The effective electron mass and effective hole mass of crystals that contain indium

Using r2SCAN+rVV10 in VASP, the effective electron mass and effective hole mass were calculated for 10 crystals that contain indium, and these values make up the table below. The geometries were not relaxed as part of these calculations, but had been relaxed beforehand with rev-vdW-DF2. While the other values come from the calculations, the mean atomic mass is fixed by the formula of each crystal.

| crystal | structure | electron mass (mₑ) | hole mass (mₑ) | mean atomic mass (u) |
|---|---|---|---|---|
| In2ICl | Amm2 | 0.26 | 0.31 | 98 |
| AlInBN3 | Cmcm | 0.32 | 0.89 | 32 |
| InB2N3 | P6_3/mcm | 0.81 | 1.09 | 30 |
| KInBrCl | Amm2 | 0.36 | 0.41 | 67 |
| In2Ge2O5 | P-3m1 | 0.21 | 1.19 | 51 |
| NbInPb2O6 | Pmm2 | 0.45 | 0.74 | 72 |
| MgIn2H8 | P-3m1 | 0.58 | 1.14 | 24 |
| In2IBr | Amm2 | 0.24 | 0.29 | 109 |
| GaInSe2 | P3m1 | 0.11 | 0.23 | 86 |
| In2SeS | P-6m2 | 0.14 | 0.26 | 85 |

At 1.19 mₑ, the effective hole mass of In2Ge2O5 is the largest in the table, whereas GaInSe2 has the smallest effective hole mass, with 0.23 mₑ. There is a tendency in the table for a higher mean atomic mass to go together with a smaller effective hole mass, even if not every crystal fits it. When In2ICl and In2SeS are compared, the tendency is reversed: In2ICl has the higher mean atomic mass, 98 u against 85 u, yet its effective hole mass is larger, 0.31 mₑ against 0.26 mₑ.